We calculated the lattice parameter b and mean nearest-neighbour distance of 6 crystals of space group R3m with PET-OMat-S, using UPET. The table collects the results. Unlike the other columns, the mean atomic mass is taken from the formula alone.

| crystal | mean atomic mass (u) | b (Å) | mean nearest-neighbour distance (Å) |
|---|---|---|---|
| Sn2Pb3Te4Se | 144.8 | 4.5446 | 3.1902 |
| SnPb4TeSe4 | 139.1 | 4.4218 | 3.0906 |
| SiGe2Pb | 95.1 | 4.2293 | 2.5120 |
| CdNiTeSe | 94.4 | 4.1561 | 2.4744 |
| Al3Ga2As5 | 59.5 | 4.0616 | 2.4850 |
| In5P3N2 | 69.5 | 3.9547 | 2.3483 |

The lattice parameter b ranges from 3.9547 Å for In5P3N2 up to 4.5446 Å for Sn2Pb3Te4Se. Crystals with a larger lattice parameter b mostly have a larger mean nearest-neighbour distance too. CdNiTeSe and Al3Ga2As5 go against this. CdNiTeSe has the larger lattice parameter b, 4.1561 Å to 4.0616 Å, while its mean nearest-neighbour distance of 2.4744 Å is smaller than the 2.4850 Å of Al3Ga2As5. Averaged over the 3 crystals that contain lead, the lattice parameter b is 4.3986 Å. Over the remaining ones it is 4.0575 Å.